The density and minimum direct gap of crystals of four elements

Using SIESTA 5.4.2, the density and minimum direct gap of 19 crystals of four elements were calculated with vdW-DF-cx. The results are set out in the table below.

| crystal | structure | density (g/cm³) | minimum direct gap (eV) |
|---|---|---|---|
| KScH2F2 | R3m | 2.513 | 3.5 |
| HfSnPb2O6 | C2/m | 9.640 | 2.4 |
| Li2WSnO6 | R3 | 6.401 | 2.7 |
| Cd2Ge2AsP3 | C2 | 4.772 | 0.4 |
| Cs2LiLaCl6 | Fm-3m | 3.440 | 4.7 |
| LuScSi2O7 | C2 | 4.883 | 4.8 |
| Mg3Zn2CdO6 | Pm | 4.434 | 1.3 |
| Ca2HfSnO6 | C2/m | 6.107 | 3.6 |
| Cs2AgAsCl6 | Fm-3m | 3.914 | 2.3 |
| Lu2NbAlO7 | Cm | 6.207 | 4.0 |
| ZrTiPb2O6 | P4mm | 7.947 | 2.7 |
| AlInPCl | R3m | 3.707 | 1.4 |
| LiBiSO | P4/nmm | 6.577 | 1.5 |
| ZrTiPb2O6 | I4mm | 8.084 | 2.6 |
| InAgSeS | I2_12_12_1 | 5.271 | 0.2 |
| Zn3Cd5Se7S | R3m | 5.265 | 0.6 |
| PtSnSe3S | Pm | 7.079 | 0.5 |
| NaTl2RhF6 | Fm-3m | 7.027 | 1.7 |
| Rb2NaRhF6 | Fm-3m | 4.448 | 1.9 |

Ordering the crystals by minimum direct gap does not bring any evident order to their density. The minimum direct gap ranges from 0.2 eV for InAgSeS to 4.8 eV for LuScSi2O7. Calculations of this kind do not show whether all of these crystals can actually be made, and some of them exist only on paper.